Energy above the bulk and work function computed for a set of sheets that contain tantalum

What follows are 12 sheets that contain tantalum with their energy above the bulk and work function. Every value comes from our own PBE+D3(BJ) calculations in the unnamed code.

| crystal | form | energy above the bulk (J/m²) | work function (eV) |
|---|---|---|---|
| TaMoSe4 | 2 layers | 0.622 | 5.43 |
| TaWSe4 | single layer | 0.605 | 5.27 |
| TaSe2 | 5 layers | 0.575 | 5.40 |
| Ta3VSe8 | 2 layers | 0.562 | 4.85 |
| TaGaTe4 | 2 layers | 0.553 | 4.81 |
| TaS2 | 5 layers | 0.552 | 5.95 |
| TaSeS | single layer | 0.529 | 4.85 |
| TaFeSe4 | single layer | 0.515 | 4.67 |
| Ta2PdSe5 | single layer | 0.506 | 5.01 |
| Ta2NiS5 | 2 layers | 0.485 | 5.49 |
| Zr2HfTaS8 | single layer | 0.451 | 5.27 |
| TaSn2SeS5 | single layer | 0.340 | 5.74 |

Knowing the work function of a crystal here does not tell you much about its energy above the bulk.